**Density of states near the Fermi level and distance to the site's neighbours for a set of oxygen-doped crystals**

The table below lists density of states near the Fermi level and distance to the site's neighbours for 10 oxygen-doped crystals. All values were calculated at the PBEsol level with VASP 6.6.1.

```
crystal  crystal structure                     defect  DOS within 0.4 eV of the Fermi level (states/eV per atom)  mean distance to neighbours (Å)
Ni2B                I4/mcm  O-doped, cell of 24 atoms                                                      0.656                            2.199
WMoN2                 Pmm2  O-doped, cell of 32 atoms                                                      0.529                            2.265
Ti2N              P4_2/mnm  O-doped, cell of 24 atoms                                                      0.507                            2.071
TaNb5C6                R32  O-doped, cell of 24 atoms                                                      0.459                            2.176
CaN2                I4/mmm  O-doped, cell of 24 atoms                                                      0.458                            1.480
TiN              rock salt  O-doped, cell of 32 atoms                                                      0.400                            2.197
Ti2CN                 R-3m  O-doped, cell of 28 atoms                                                      0.323                            2.190
ZrHfC2                R-3m  O-doped, cell of 28 atoms                                                      0.159                            2.362
ZnSiP2                 R3m  O-doped, cell of 28 atoms                                                      0.141                            2.047
Si7C                 P-4m2  O-doped, cell of 32 atoms                                                      0.061                            2.327
```

In these data the density of states near the Fermi level is not a useful indicator of the distance to the site's neighbours.